The table below lists density and formation energy for 19 crystals of space group R-3m. These are calculated values, obtained with r2SCAN+rVV10 using VASP 6.6.1.

| crystal | density (g/cm³) | formation energy (eV/atom) |
|---|---|---|
| AlAuO2 | 9.62 | -2.177 |
| NbAg | 9.59 | 0.315 |
| Bi2Te2Se | 7.55 | -0.341 |
| Pb4Bi2Te2S5 | 7.46 | -0.580 |
| In4Te3 | 6.63 | -0.345 |
| ScInN2 | 6.50 | -1.135 |
| PbI2 | 5.99 | -1.010 |
| ScGaN2 | 5.71 | -1.259 |
| LiInSe2 | 5.44 | -0.991 |
| La2GeBr2 | 5.06 | -1.867 |
| GeSb2S4 | 4.66 | -0.125 |
| LiYSe2 | 4.61 | -1.977 |
| ZrNCl | 4.51 | -2.217 |
| LiInS2 | 4.17 | -1.155 |
| CdCl2 | 4.12 | -1.395 |
| AlSiTe | 3.72 | -0.291 |
| NaAl2As2 | 3.42 | -0.348 |
| K4CdAs2 | 2.64 | -0.529 |
| BS | 2.60 | -0.540 |

Comparing the formation energy with the density across the table, no obvious trend shows up. At the top end of the density column sits AlAuO2 with 9.62 g/cm³. At the bottom end sits BS with 2.60 g/cm³.